## Substitution energy and distance to the site's neighbours of magnesium-doped crystals from calculation

The following table gives substitution energy and distance to the site's neighbours for 8 magnesium-doped crystals. The values were obtained with r2SCAN+rVV10, as implemented in the unnamed plane-wave code.

```
crystal,crystal structure,defect,substitution energy (eV),mean distance to neighbours (Å)
As2Te3,C2/m,"Mg-doped, cell of 30 atoms",-1.42,2.92
ZrAg5,P4/mmm,"Mg-doped, cell of 24 atoms",-0.11,2.98
Al4Ga2Sb5As,P3m1,"Mg-doped, cell of 48 atoms",0.43,2.73
Fe,bcc,"Mg-doped, cell of 32 atoms",1.00,2.54
Si5Sn,P3m1,"Mg-doped, cell of 24 atoms",1.51,2.62
WS2,P6_3/mmc,"Mg-doped, cell of 24 atoms",3.35,2.48
NiSi2,fluorite,"Mg-doped, cell of 48 atoms",4.29,2.52
Hf3N4,I-43d,"Mg-doped, cell of 56 atoms",4.69,2.36
```

The substitution energy ranges from −1.42 eV for Mg-doped As2Te3 to 4.69 eV for Mg-doped Hf3N4. The distance to the site's neighbours and the substitution energy tend to run in opposite directions: a larger distance to the site's neighbours usually comes with a lower substitution energy. Mg-doped ZrAg5 does not follow this tendency: its distance to the site's neighbours is larger than that of Mg-doped As2Te3 (2.98 Å compared with 2.92 Å), yet its substitution energy is higher (−0.11 eV compared with −1.42 eV). The distance to the site's neighbours hardly distinguishes Mg-doped Fe from Mg-doped NiSi2, at 2.54 Å and 2.52 Å. The substitution energy, at 1.00 eV and 4.29 eV, does. Energies of the neutral defects are referenced to the pure elements, with which atoms are exchanged.